For 11 films with (10-10) faces we computed the mean nearest-neighbour distance and surface energy with PET-OMat-S in UPET, and the results are collected in the table.

| crystal | crystal structure | film | mean nearest-neighbour distance (Å) | surface energy (J/m²) |
|---|---|---|---|---|
| Os(10-10) | hcp | 11.9 Å | 2.67 | 3.3 |
| Nb2C(10-10) | CdI2 type | 5.4 Å | 2.13 | 2.7 |
| TiNbAlC(10-10) | P-3m1 | 8.0 Å | 2.27 | 2.5 |
| MnNi(10-10) | R-3m | 3.5 Å | 2.35 | 2.4 |
| CoRh(10-10) | R-3m | 3.8 Å | 2.45 | 2.3 |
| Ni2Cu7(10-10) | P-31m | 3.7 Å | 2.42 | 2.0 |
| Cu5Pt(10-10) | P-3m1 | 4.5 Å | 2.47 | 1.6 |
| TiAl3Ni2(10-10) | P-3m1 | 7.2 Å | 2.46 | 1.3 |
| ZnNiSn2(10-10) | P-3m1 | 3.6 Å | 2.56 | 0.7 |
| KBiS2(10-10) | R-3m | 10.8 Å | 2.74 | 0.5 |
| CdTe(10-10) | wurtzite | 4.0 Å | 2.80 | 0.2 |

A lower surface energy is usually found in the crystals with a larger mean nearest-neighbour distance, although not in every case. Compare Os(10-10) with Ni2Cu7(10-10). Although Os(10-10) has a larger mean nearest-neighbour distance (2.67 Å versus 2.42 Å), its surface energy is higher (3.3 J/m² versus 2.0 J/m²). In the mean nearest-neighbour distance column the two ends are CdTe(10-10) and Nb2C(10-10): CdTe(10-10) has the largest mean nearest-neighbour distance with 2.80 Å, and Nb2C(10-10) the smallest mean nearest-neighbour distance with 2.13 Å.